### The density of states near the Fermi level, formation energy and lattice parameter a of crystals of space group P-3m1

For 9 crystals of space group P-3m1, we calculated the density of states near the Fermi level, formation energy and lattice parameter a with vdW-DF-cx, using VASP 6.6.1, and gathered the results in the table.

```
crystal   DOS within 0.2 eV of the Fermi level (states/eV per atom)  formation energy (eV/atom)  a (Å)
Hf2TiN3                                                       0.340                     −1.9821   3.14
Hf2TiC3                                                       0.146                     −1.0063   3.20
Ti3MoSi2                                                      0.744                     −0.6081   4.40
Ti3MoGe2                                                      0.744                     −0.5442   4.46
Ti3Al2Mo                                                      0.456                     −0.3734   4.45
Ti3Cu2Mo                                                      1.091                     −0.0903   4.35
CrAgTe2                                                       0.290                     −0.0432   4.16
CrCuTe2                                                       0.309                     −0.0317   4.09
CrAuTe2                                                       0.368                      0.0301   4.27
```

Here lattice parameter a and density of states near the Fermi level go hand in hand. Where the lattice parameter a is larger, the density of states near the Fermi level is usually higher too. Not every crystal fits. Ti3Al2Mo has a lattice parameter a of 4.45 Å and Ti3Cu2Mo one of 4.35 Å, so the lattice parameter a of Ti3Al2Mo is larger. Yet the density of states near the Fermi level of Ti3Al2Mo is lower: 0.456 states/eV per atom against 1.091 states/eV per atom. No crystal in the table exceeds the lattice parameter a of Ti3MoGe2, at 4.46 Å, and none falls below that of Hf2TiN3, at 3.14 Å.